## Worked example: net spin moments per atom of crystals of space group R3m that contain antimony

For this exercise we calculated the net spin moments per atom of 7 crystals of space group R3m that contain antimony with r2SCAN, using VASP, and collected the results in the table. Keep in mind that the geometries come from a PBEsol relaxation carried out beforehand. The column with the mean atomic mass comes straight from the formula, not from the calculations.

| crystal | net moment per atom (μB) | mean atomic mass (u) |
|---|---|---|
| TiCrCoNiSb2 | 0.5 | 77 |
| TiCrNi2Sb2 | 0.7 | 77 |
| LiNi3AgSbO8 | 0.2 | 39 |
| Mn2NiCuSb2 | 1.5 | 79 |
| Mn2NiAuSb2 | 1.5 | 102 |
| ScFeSb2O6 | 0.5 | 44 |
| Mn2NiPdSb2 | 1.4 | 86 |

In most cases, the crystal with the higher mean atomic mass also has the larger net spin moment per atom. Compare Mn2NiPdSb2 with Mn2NiCuSb2. Although Mn2NiPdSb2 has the higher mean atomic mass of the two (86 u against 79 u), its net spin moment per atom of 1.4 μB is smaller than the 1.5 μB of Mn2NiCuSb2. Split the table into the 3 crystals that contain manganese and the rest. The mean net spin moment per atom is 1.5 μB in the first group and 0.5 μB in the second.